Below, the minimum direct gaps are listed for 7 crystals of space group Amm2. These values were obtained from calculations with LAK in VASP. The crystal structures had been relaxed with PBEsol before these calculations were made. The mean atomic mass in the table was not calculated but follows from the formula of each crystal.

```
crystal	mean atomic mass (u)	minimum direct gap (eV)
Ga2In2SbP3	73.0	0.26
LiTaS3	56.8	1.71
Al4SbAs2P	51.3	1.35
Zr2HfSnO8	50.6	3.92
Sr2ZrSnO6	48.1	4.88
Zr2HfGeO8	46.8	3.44
Zr2HfSiO8	43.1	4.28
```

Of all crystals listed, Sr2ZrSnO6 has the largest minimum direct gap, at 4.88 eV, and Ga2In2SbP3 the smallest, at 0.26 eV. Where the mean atomic mass is higher, the minimum direct gap is mostly smaller. An exception is seen with LiTaS3 and Al4SbAs2P: LiTaS3 has the higher mean atomic mass (56.8 u against 51.3 u), yet its minimum direct gap (1.71 eV) is larger than that of Al4SbAs2P (1.35 eV). The 4 crystals that contain zirconium have a mean minimum direct gap of 4.13 eV, and the others one of 1.11 eV. For Al4SbAs2P and Zr2HfSnO8, the mean atomic mass is nearly the same, 51.3 u against 50.6 u. Their minimum direct gaps, however, are clearly different, 1.35 eV against 3.92 eV.